For 12 films with (10-10) faces the calculated work function, surface energy and mean nearest-neighbour distance are given below. The calculations used PBE and were run in VASP.

```
crystal          crystal structure    film  work function (eV)  surface energy (J/m²)  mean nearest-neighbour distance (Å)
SrMg2(10-10)              P6_3/mmc   5.6 Å                2.71                    0.5                               3.2715
Mg2Zn(10-10)                 P-62m  13.9 Å                3.52                    0.7                               2.8345
TaAl(10-10)                   R-3m   6.7 Å                4.18                    1.9                               2.7750
Al(10-10)                 P6_3/mmc   4.9 Å                4.15                    0.8                               2.7638
Pt(10-10)                      hcp  12.0 Å                5.58                    1.0                               2.7424
HfMoP(10-10)                 P-62m  12.0 Å                3.90                    2.2                               2.5590
Co2NiSi6(10-10)              P-3m1  13.1 Å                4.86                    1.8                               2.2957
Pt2B(10-10)               P6_3/mmc   5.1 Å                5.62                    1.1                               2.0694
Ta2VC3(10-10)                P-3m1  10.8 Å                4.18                    3.2                               2.0683
Ti2CN(10-10)                 P-3m1   5.2 Å                2.96                    2.3                               2.0529
Sc2InN3(10-10)               P-3m1   5.6 Å                2.88                    2.6                               2.0458
Al2InN3(10-10)               P-3m1  13.1 Å                4.46                    2.7                               1.9881
```

Crystals with a larger mean nearest-neighbour distance tend to have a lower surface energy, though not in every case. TaAl(10-10) and Pt(10-10) go against this tendency. TaAl(10-10) has the larger mean nearest-neighbour distance (2.7750 Å against 2.7424 Å), yet its surface energy is higher (1.9 J/m² against 1.0 J/m²). HfMoP(10-10) likewise does not follow the pattern when set beside Pt2B(10-10). With 2.5590 Å against 2.0694 Å, its mean nearest-neighbour distance is larger, while its surface energy is higher: 2.2 J/m² for HfMoP(10-10) and 1.1 J/m² for Pt2B(10-10). With mean nearest-neighbour distances of 2.7750 Å and 2.7638 Å, TaAl(10-10) and Al(10-10) are close in mean nearest-neighbour distance, yet the surface energy is 1.9 J/m² for TaAl(10-10) and 0.8 J/m² for Al(10-10).